## Results for point defects in crystals that contain germanium: outward shift of the neighbours and maximum shift of a host atom

Below are the outward shift of the neighbours and maximum shift of a host atom of 9 point defects in crystals that contain germanium. They were calculated with the unnamed code, using PBEsol.

```
crystal,crystal structure,defect,mean outward shift of neighbours (Å),max. shift of a host atom (Å)
W2MoSi5Ge,Cm,"Si vacancy (next to 1 Mo, 5 Si and 4 W), cell of 26 atoms",-0.009,0.139
GeO2,P3_121,"O vacancy, cell of 26 atoms",-0.277,0.362
CoNiSiGe,Pmn2_1,"Si-on-Ni antisite, cell of 32 atoms",0.027,0.250
Ge2TeS,Pm,"S vacancy, cell of 31 atoms",-0.847,2.523
Ge3N4,P31c,"Ge vacancy (site 2 of 2), cell of 27 atoms",0.047,0.303
Ge5SnSe6,Pm,"Se vacancy (site 2 of 4), cell of 23 atoms",-0.155,0.626
PtIrSiGe,Pmc2_1,"Pt vacancy, cell of 31 atoms",-0.053,0.241
Si2GeN4,Pm,"Ge vacancy (site 2 of 2), cell of 41 atoms",0.007,0.202
Ge3Sn3N8,C2,"N vacancy (site 2 of 4), cell of 27 atoms",-0.137,0.310
```

The calculated maximum shift of a host atom was largest for the S vacancy in Ge2TeS (2.523 Å) and smallest for the Si vacancy in W2MoSi5Ge (0.139 Å). As a tendency, the maximum shift of a host atom was smaller for crystals with a larger outward shift of the neighbours. The Ge vacancy in Ge3N4 was an exception when compared with the Si vacancy in W2MoSi5Ge. Its outward shift of the neighbours was larger, 0.047 Å against -0.009 Å, and yet its maximum shift of a host atom was larger, 0.303 Å against 0.139 Å.